**Crystals of space group I-42m that contain oxygen: density and minimum direct gap**

The table listed the density and minimum direct gap of 10 crystals of space group I-42m that contain oxygen, calculated with PBEsol in VASP.

```
crystal	density (g/cm³)	minimum direct gap (eV)
KNa2AsO4	3.08	3.78
Zn3CdO4	6.03	0.20
NaTi2BiO6	6.22	2.17
Zr2HfGeO8	7.21	4.34
SrZrAl2O6	5.40	2.82
SrTi2SnO6	5.60	1.22
ZrHf3O8	9.61	4.36
Sc2ZrPbO6	6.50	2.71
K2CaSiO4	2.71	3.82
La2CrO6	5.09	2.48
```

ZrHf3O8 showed the highest density in the table (9.61 g/cm³), while the lowest density, 2.71 g/cm³, was found for K2CaSiO4. The minimum direct gap of a crystal here gave no useful indication of its density. A mean density of 7.18 g/cm³ was found for the 4 crystals that contain zirconium, compared with 4.79 g/cm³ for the remainder.